For 7 aluminium-doped crystals, the maximum gap near the Fermi level and maximum atomic spin moment were calculated with PBE. The calculations were performed with SIESTA, and the results are collected in the table.

| crystal | crystal structure | defect | max. gap near the Fermi level (eV) | max. spin moment of an atom (μB) |
|---|---|---|---|---|
| LiC | Immm | Al-doped, −1.5% biaxial strain in the (100) plane, cell of 32 atoms | 1.0 | 0.15 |
| ScTaPb2O6 | Amm2 | Al-doped, cell of 30 atoms | 1.9 | 0.63 |
| SiGeO4 | I-4 | Al-doped, cell of 30 atoms | 4.5 | 0.22 |
| Zr2SiSnO8 | I-4m2 | Al-doped, cell of 48 atoms | 3.3 | 0.14 |
| GeSnO4 | P2/c | Al-doped, cell of 24 atoms | 1.2 | 0.17 |
| SiO2 | R32 | Al-doped, cell of 27 atoms | 5.7 | 0.17 |
| Mg2SiGeO6 | R3 | Al-doped, cell of 40 atoms | 4.4 | 0.10 |

A systematic dependence of the maximum gap near the Fermi level on the maximum atomic spin moment cannot be identified from these data. The maximum atomic spin moment is largest for Al-doped ScTaPb2O6 (0.63 μB) and smallest for Al-doped Mg2SiGeO6 (0.10 μB).